Density and mean nearest-neighbour distance of crystals that contain gallium

Here we look at 16 crystals that contain gallium. Their density and mean nearest-neighbour distance were calculated in the chgnet package with CHGNet 0.3.0+D3(BJ), and the table below shows the results. Unlike the other columns, the mean atomic mass was not calculated but simply follows from the formula of each crystal.

```
crystal         structure  density (g/cm³)  mean atomic mass (u)  mean nearest-neighbour distance (Å)
ScGaIn2N4            Cmmm            7.144                 50.04                                 2.20
Ga2O3                R-3c            6.320                 37.49                                 1.94
Ga3As2N             I-4m2            5.621                 62.17                                 2.24
Ga3InSb2As2            Pm            5.561                 89.67                                 2.53
GaAs          zinc blende            5.365                 72.32                                 2.44
GaSe             P6_3/mmc            5.178                 74.35                                 2.44
ScGa2N3            P6_3mc            5.071                 37.74                                 1.97
YGaSe3               P3m1            4.931                 79.11                                 2.54
GaIn3P4               R3m            4.739                 67.26                                 2.46
Ga4SbP3              Amm2            4.704                 61.70                                 2.39
Ga3AsP2              P3m1            4.585                 57.67                                 2.36
Al2Ga2SbAsP2           Cm            4.195                 56.51                                 2.39
Sc2GaN3              P3m1            4.187                 33.61                                 2.02
Al2GaAs2P            P3m1            3.896                 50.75                                 2.39
Al2GaAsP2            P3m1            3.445                 43.43                                 2.37
GaAlP2               P3m1            3.270                 39.66                                 2.35
```

If you plot the mean nearest-neighbour distance against the mean atomic mass, most points follow a rising trend, so a higher mean atomic mass usually means a larger mean nearest-neighbour distance. You can see an exception in Ga3As2N and Al2GaAs2P: Ga3As2N has the higher mean atomic mass of the two, 62.17 u compared with 50.75 u, and still its mean nearest-neighbour distance (2.24 Å) is smaller than that of Al2GaAs2P (2.39 Å).